Listed below are 9 crystals that contain strontium. Their band gaps were calculated in VASP 6.6.1 with TPSS. The structures used had been relaxed with r2SCAN. Unlike the other columns, mean atomic mass follows directly from the formula.

```
crystal       structure  mean atomic mass (u)  band gap (eV)
SrTiO3             I4/m                 36.70          3.030
Sr2TiO4          I4/mmm                 41.01          2.111
BaSrTi2O6        P4/mmm                 41.67          1.900
SrZrVPbO6         F-43m                 53.30          0.000
Sr2In2O5           Ima2                 53.88          1.131
SrAlGe            P-6m2                 62.41          0.000
Sr2Ti2Sb2OF2     I4/mmm                 63.17          0.000
SrHfO2              R3m                 74.53          0.492
Sr2Ti2Bi2OF2     I4/mmm                 82.55          0.000
```

Band gap tends to fall as mean atomic mass rises in this table. SrHfO2 and SrZrVPbO6 go against this. SrHfO2 has the higher mean atomic mass (74.53 u against 53.30 u) but a larger band gap (0.492 eV against 0.000 eV). The 5 crystals that contain titanium have a mean band gap of 1.408 eV, the others 0.406 eV.